## Calculated elastic constant C33, elastic constant C11 and density of crystals that contain strontium

For 9 crystals that contain strontium, the elastic constant C33, elastic constant C11 and density were calculated with PET-MAD-S 1.6+D3(BJ), using UPET. The results are given in the table below.

```
crystal	C33 (GPa)	C11 (GPa)	density (g/cm³)
Na4SrSe2F2 (P4/mmm)	12	66.10	2.67
Na4SrTe2F2 (P4/mmm)	9	55.98	2.94
Sr2CaF6 (P-3m1)	122	123.14	4.01
Rb4SrSe2F2 (P4/mmm)	18	25.15	2.70
SrCaI2F2 (R-3m)	25	66.55	4.23
SrPbI2F2 (R-3m)	25	56.97	5.67
BaSrCa2N2Cl2 (R3m)	107	102.65	3.88
BaSr3F8 (R-3m)	114	113.58	4.51
K4SrSe2F2 (P4/mmm)	15	41.11	2.35
```

Of the crystals in the table, SrPbI2F2 has the highest density, at 5.67 g/cm³, and K4SrSe2F2 has the lowest, at 2.35 g/cm³. In most cases, a higher elastic constant C33 goes together with a higher density. Comparing Sr2CaF6 with SrPbI2F2 shows an exception. The elastic constant C33 of Sr2CaF6 is higher (122 GPa against 25 GPa), while its density is lower (4.01 g/cm³ against 5.67 g/cm³). Another exception is K4SrSe2F2 compared with Na4SrTe2F2. The elastic constant C33 of K4SrSe2F2 is higher, at 15 GPa versus 9 GPa, but its density (2.35 g/cm³) is lower than that of Na4SrTe2F2 (2.94 g/cm³).

It should be kept in mind that some of these crystals exist only on paper. Calculations like these cannot show whether they can be made.